## Crystals that contain nitrogen: formation energy, band gap and volume per atom

The table lists the formation energy, band gap and volume per atom of 9 crystals that contain nitrogen. All values were calculated with N12 in VASP.

| crystal | structure | formation energy (eV/atom) | band gap (eV) | volume per atom (Å³) |
|---|---|---|---|---|
| WMo3N4 | P-3m1 | -0.3015 | 0.00 | 9.8 |
| ZrWMoN3 | Imm2 | -0.4166 | 0.00 | 11.0 |
| ZrVMoN3 | Imm2 | -0.6724 | 0.00 | 10.3 |
| Ga6AsN5 | P31m | -0.2987 | 1.24 | 12.7 |
| TaMo3N4 | P-3m1 | -0.4885 | 0.00 | 9.9 |
| TiMo3N4 | P-3m1 | -0.6639 | 0.00 | 9.6 |
| AlN | rock salt | -1.1598 | 4.97 | 8.0 |
| VMo3N4 | P-3m1 | -0.5489 | 0.00 | 9.4 |
| In6AsN5 | P31m | 0.2149 | 0.00 | 17.0 |

Crystals with a higher formation energy mostly have a larger volume per atom as well. The tendency does not hold for WMo3N4 and ZrVMoN3. The formation energy of WMo3N4 is -0.3015 eV/atom, that of ZrVMoN3 is -0.6724 eV/atom. The volume per atom of WMo3N4 is 9.8 Å³, that of ZrVMoN3 is 10.3 Å³, so it is smaller for WMo3N4. No crystal in the table has a volume per atom above that of In6AsN5, which is 17.0 Å³. No crystal has one below that of AlN, which is 8.0 Å³.